**Substitution energy and change in volume per atom in a set of point defects in crystals that contain zirconium**

Using the unnamed code at the HSE06 level, I obtained the substitution energy and change in volume per atom for 7 point defects in crystals that contain zirconium, as tabulated below.

```
crystal     crystal structure                      defect  substitution energy (eV)  change in volume (%)
ZrO2                   P2_1/c  Zn-doped, cell of 24 atoms                     11.18                 0.265
ZrHfV4                  F-43m  Na-doped, cell of 24 atoms                      1.15                 3.850
Zr2Al4C5                 R-3m   N-doped, cell of 33 atoms                     -3.45                -1.010
Zr3O                   P6_322  Cl-doped, cell of 24 atoms                      4.35                 3.207
ZrHfN2                  P-6m2  Ta-doped, cell of 36 atoms                      1.43                -0.764
ZrN                 rock salt  In-doped, cell of 32 atoms                      5.27                 0.478
Zr3SiGe2N8               Imm2  In-doped, cell of 28 atoms                      5.99                 0.594
```

I find no clear relation between the change in volume per atom and the substitution energy in this set. The energies I report are for neutral defects, where the exchanged atoms come from or go to the pure elements.